For 11 crystals of space group P3m1, the table reports shear modulus, formation energy, bulk modulus and mean nearest-neighbour distance. All entries come from PET-OMat-S calculations run in UPET 0.3.1.

```json
[
  {"crystal": "Ge2PbC3", "shear modulus (GPa)": 94.82, "formation energy (eV/atom)": 0.8588, "bulk modulus (GPa)": 130.90, "mean nearest-neighbour distance (Å)": 2.027},
  {"crystal": "Si3Ge2C", "shear modulus (GPa)": 52.89, "formation energy (eV/atom)": 0.3212, "bulk modulus (GPa)": 88.56, "mean nearest-neighbour distance (Å)": 2.161},
  {"crystal": "CoCu2Ag", "shear modulus (GPa)": 45.39, "formation energy (eV/atom)": 0.2241, "bulk modulus (GPa)": 132.47, "mean nearest-neighbour distance (Å)": 2.564},
  {"crystal": "GeSnPb2", "shear modulus (GPa)": 7.38, "formation energy (eV/atom)": 0.2127, "bulk modulus (GPa)": 30.28, "mean nearest-neighbour distance (Å)": 2.807},
  {"crystal": "FeNiTeSe", "shear modulus (GPa)": 13.02, "formation energy (eV/atom)": -0.0492, "bulk modulus (GPa)": 71.50, "mean nearest-neighbour distance (Å)": 2.578},
  {"crystal": "Cd2AsCl", "shear modulus (GPa)": 8.05, "formation energy (eV/atom)": -0.4601, "bulk modulus (GPa)": 23.86, "mean nearest-neighbour distance (Å)": 2.649},
  {"crystal": "Al2InP3", "shear modulus (GPa)": 40.21, "formation energy (eV/atom)": -0.4711, "bulk modulus (GPa)": 73.63, "mean nearest-neighbour distance (Å)": 2.406},
  {"crystal": "MgCd3Te2Se2", "shear modulus (GPa)": 13.69, "formation energy (eV/atom)": -0.6496, "bulk modulus (GPa)": 38.86, "mean nearest-neighbour distance (Å)": 2.738},
  {"crystal": "ScInPN", "shear modulus (GPa)": 29.45, "formation energy (eV/atom)": -0.6710, "bulk modulus (GPa)": 87.56, "mean nearest-neighbour distance (Å)": 2.281},
  {"crystal": "HfCrN2", "shear modulus (GPa)": 47.58, "formation energy (eV/atom)": -0.9220, "bulk modulus (GPa)": 130.92, "mean nearest-neighbour distance (Å)": 2.010},
  {"crystal": "Zr3Hf2NbN6", "shear modulus (GPa)": 140.11, "formation energy (eV/atom)": -1.6454, "bulk modulus (GPa)": 246.89, "mean nearest-neighbour distance (Å)": 2.265}
]
```

Shear modulus and bulk modulus tend to rise together here: where the shear modulus is higher, the bulk modulus is usually higher too. Consider Ge2PbC3 and CoCu2Ag. Although the shear modulus of Ge2PbC3 is higher (94.82 GPa against 45.39 GPa), its bulk modulus is lower: 130.90 GPa against 132.47 GPa. Averaged over the 3 crystals that contain nitrogen, the shear modulus is 72.38 GPa. For the rest, it is 34.43 GPa.